## Films that contain tungsten, calculated mean nearest-neighbour distance and surface energy

The table lists mean nearest-neighbour distance and surface energy for 15 films that contain tungsten, calculated with MACE-MPA-0 in MACE.

| crystal | crystal structure | film | mean nearest-neighbour distance (Å) | surface energy (J/m²) |
|---|---|---|---|---|
| WMo2(100) | Fmmm | 6.3 Å | 2.64 | 3.46 |
| TaW2(001) | Fmmm | 13.6 Å | 2.77 | 3.38 |
| NbW(100) | Cmmm | 6.4 Å | 2.71 | 3.01 |
| TaWMo2(010) | Cmm2 | 6.8 Å | 2.73 | 2.90 |
| Nb2W3(010) | Fmmm | 9.0 Å | 2.73 | 2.82 |
| Ta3WN4(100) | Imm2 | 5.8 Å | 2.07 | 2.26 |
| WMoSi4(100) | C2/m | 12.2 Å | 2.56 | 2.24 |
| WSiGe(100) | I4mm | 6.5 Å | 2.57 | 2.24 |
| WSi2(001) | I4/mmm | 15.6 Å | 2.57 | 2.23 |
| VWCN(11-20) | R3m | 9.0 Å | 2.00 | 1.99 |
| W2MoSi6(001) | C222 | 19.8 Å | 2.54 | 1.79 |
| W2Si3Ge(010) | Amm2 | 6.9 Å | 2.57 | 1.74 |
| IrWO4(100) | Cmmm | 9.9 Å | 1.99 | 1.13 |
| CaWO4(101) | I4_1/a | 9.5 Å | 1.91 | 0.65 |
| SrWO4(001) | I4_1/a | 11.8 Å | 1.95 | 0.48 |

The highest surface energy belongs to WMo2(100) (3.46 J/m²), the lowest to SrWO4(001) (0.48 J/m²). The mean nearest-neighbour distance and the surface energy tend to rise together: a larger mean nearest-neighbour distance mostly comes with a higher surface energy.

An exception: W2Si3Ge(010) has a larger mean nearest-neighbour distance than Ta3WN4(100) (2.57 Å against 2.07 Å), while its surface energy is lower (1.74 J/m² against 2.26 J/m²). TaWMo2(010) and WMo2(100) likewise go against the tendency. The mean nearest-neighbour distance of TaWMo2(010) is larger (2.73 Å against 2.64 Å), and still its surface energy is lower (2.90 J/m² against 3.46 J/m²).